**Films with (110) faces that contain palladium compared by work function, maximum atomic spin moment and density of states near the Fermi level**

Here we compare 11 films with (110) faces that contain palladium. We calculate their work function, maximum atomic spin moment and density of states near the Fermi level with PBE, using Quantum ESPRESSO.

```
crystal        crystal structure                     film  work function (eV)  max. spin moment of an atom (μB)  DOS within 0.2 eV of the Fermi level (states/eV per atom)
MnCoPd2(110)                Pmmm                    6.7 Å               4.674                               4.0                                                      1.001
MnCo2Pd(110)                P4mm                    3.9 Å               4.564                               3.7                                                      1.201
MnCoNiPd(110)               Pmm2                    6.5 Å               4.694                               3.7                                                      0.948
FePd(110)                 P4/mmm                    9.6 Å               4.528                               3.2                                                      0.876
Fe2CoPd(110)              P4/mmm                    5.8 Å               4.733                               3.0                                                      0.687
FeCo2Pd(110)                P4mm                    7.5 Å               4.605                               3.0                                                      0.971
Co2Pd7(110)                    –  12 Å, Co at the surface               4.226                               2.2                                                      1.585
Ni2Pd7(110)                    –  12 Å, Ni at the surface               4.502                               1.1                                                      1.652
NiPdPt2(110)                Pmmm                    8.9 Å               5.372                               0.9                                                      1.691
Ni3Pd2(110)               I4/mmm                    3.8 Å               4.998                               0.9                                                      1.750
Ni5Pd2(110)                    –   9 Å, Pd at the surface               4.771                               0.8                                                      1.627
```

Crystals with a higher density of states near the Fermi level mostly have a smaller maximum atomic spin moment. Compare MnCoPd2(110) and Fe2CoPd(110). The density of states near the Fermi level of MnCoPd2(110) is higher, 1.001 states/eV per atom against 0.687 states/eV per atom, but its maximum atomic spin moment is larger: 4.0 μB against 3.0 μB. Compare also MnCo2Pd(110) and FeCo2Pd(110): the density of states near the Fermi level is 1.201 states/eV per atom for MnCo2Pd(110) and 0.971 states/eV per atom for FeCo2Pd(110), so MnCo2Pd(110) has the higher density of states near the Fermi level. The maximum atomic spin moment, however, is larger for MnCo2Pd(110) (3.7 μB) than for FeCo2Pd(110) (3.0 μB). Splitting the table, we find a mean density of states near the Fermi level of 0.845 states/eV per atom among the 3 crystals that contain iron and 1.432 states/eV per atom among the remaining ones. The density of states near the Fermi level ranges from 0.687 states/eV per atom for Fe2CoPd(110) to 1.750 states/eV per atom for Ni3Pd2(110).